# Elastic constant C44, bulk modulus and density of crystals of two elements

In this section we look at 13 crystals of two elements, whose elastic constant C44, bulk modulus and density were calculated with PET-OMat-S in UPET and are given in the table below.

| crystal | structure | C44 (GPa) | bulk modulus (GPa) | density (g/cm³) |
|---|---|---|---|---|
| Li3Zn | Fm-3m | 17 | 22.39 | 2.2 |
| SiGe | wurtzite | 44 | 71.52 | 3.8 |
| SnS2 | Pa-3 | 30 | 71.12 | 4.6 |
| AlNi | CsCl type | 120 | 157.63 | 5.9 |
| Fe3Si | Cu3Au type | 112 | 185.44 | 7.1 |
| MoP | WC type | 176 | 208.70 | 7.3 |
| ZrNi | CsCl type | 33 | 133.10 | 7.6 |
| Co4C | Pm-3m | 63 | 216.18 | 8.0 |
| Ni3Sn | Cu3Au type | 92 | 162.55 | 9.5 |
| Cu5W | P6_322 | 29 | 163.82 | 10.9 |
| Rh7W | Fm-3m | 176 | 257.81 | 13.2 |
| Pd2Ir7 | P-31m | 129 | 286.48 | 19.6 |
| Pt9Re | P-6m2 | 34 | 254.38 | 20.7 |

- In most cases, a crystal with a higher density also has a higher bulk modulus, though this should be read as a tendency rather than a strict rule.
- The tendency does not hold for Ni3Sn and MoP. With a higher density (9.5 g/cm³ against 7.3 g/cm³), Ni3Sn still has a lower bulk modulus (162.55 GPa against 208.70 GPa).
- We see the same kind of departure in ZrNi and Fe3Si. Of the two, ZrNi has the higher density, with 7.6 g/cm³ against 7.1 g/cm³ for Fe3Si, and yet the bulk modulus of ZrNi, 133.10 GPa, is lower than that of Fe3Si, 185.44 GPa.
- The bulk modulus is highest for Pd2Ir7, where it reaches 286.48 GPa, and lowest for Li3Zn, where it comes to 22.39 GPa.